### Films with (010) faces that contain nitrogen, calculated electron affinity and minimum direct gap

We calculated electron affinity and minimum direct gap for 6 films with (010) faces that contain nitrogen with PBEsol. GPAW 26.7.0 was used for all runs. The results are listed below.

| crystal | crystal structure | film | electron affinity (eV) | minimum direct gap (eV) |
|---|---|---|---|---|
| YSc2In2N5(010) | Immm | 9.3 Å | 3.1 | 0.904 |
| NaNO2(010) | Imm2 | 10.8 Å | 4.2 | 2.066 |
| Ge2SiN4(010) | P2_1/m | 4.6 Å | 5.5 | 0.570 |
| BaCSNCl(010) | P2_1/m | 9.2 Å | 1.8 | 4.020 |
| RbC2N3(010) | Pbcm | 9.8 Å | 1.8 | 4.420 |
| ScInN2(010) | Pmmn | 4.6 Å | 2.9 | 1.825 |

In most cases, the crystal with the larger minimum direct gap has the smaller electron affinity. Compare NaNO2(010) with YSc2In2N5(010). The minimum direct gap is 2.066 eV for NaNO2(010) and 0.904 eV for YSc2In2N5(010). The electron affinity is 4.2 eV for NaNO2(010) and 3.1 eV for YSc2In2N5(010), so NaNO2(010) has the larger electron affinity despite its larger minimum direct gap.